## Data brief: density of states near the Fermi level, substitution energy, distance to the site's neighbours and change in volume per atom of point defects in crystals that contain titanium

Below are density of states near the Fermi level, substitution energy, distance to the site's neighbours and change in volume per atom of 10 point defects in crystals that contain titanium. None of the values is measured. They were computed in the unnamed code with r2SCAN.

| crystal | crystal structure | defect | DOS within 0.4 eV of the Fermi level (states/eV per atom) | substitution energy (eV) | mean distance to neighbours (Å) | change in volume (%) |
|---|---|---|---|---|---|---|
| Ti8C5 | R-3m | Ta-doped, cell of 26 atoms | 0.4 | 0.29 | 2.134 | 0.244 |
| TiN | rock salt | Si-doped, cell of 54 atoms | 0.4 | 3.80 | 1.948 | -0.635 |
| Ti3VAl2C2 | P3m1 | Hf-doped, cell of 32 atoms | 0.4 | 0.37 | 2.203 | 1.304 |
| HfTi3 | P4/mmm | V-doped, cell of 32 atoms | 1.5 | 0.30 | 2.991 | -1.292 |
| Ti2BrN | P-6m2 | O-doped, −1% biaxial strain in the (0001) plane, cell of 36 atoms | 0.5 | -1.67 | 2.212 | 0.069 |
| TiTaAl2 | P2/m | Sn-doped, cell of 36 atoms | 0.8 | 0.31 | 2.933 | 1.069 |
| HfTi3C2N2 | Pm | V-doped, cell of 32 atoms | 0.3 | 1.36 | 2.134 | -0.675 |
| Ti | P6/mmm | Zr-doped, cell of 36 atoms | 1.0 | 0.29 | 3.014 | 1.171 |
| TiTaNb2C4 | P2/m | Sc-doped, cell of 32 atoms | 0.3 | -0.46 | 2.254 | 0.484 |
| Ti4Al3Ga | Pmmm | Zr-doped, cell of 32 atoms | 0.7 | 0.08 | 2.883 | 1.279 |

Sorting by distance to the site's neighbours roughly sorts by density of states near the Fermi level too. The crystals with a larger distance to the site's neighbours mostly show a higher density of states near the Fermi level. Not every pair fits. For Sc-doped TiTaNb2C4, the distance to the site's neighbours is 2.254 Å, larger than the 2.134 Å of Ta-doped Ti8C5. Its density of states near the Fermi level of 0.3 states/eV per atom is lower than the 0.4 states/eV per atom of Ta-doped Ti8C5.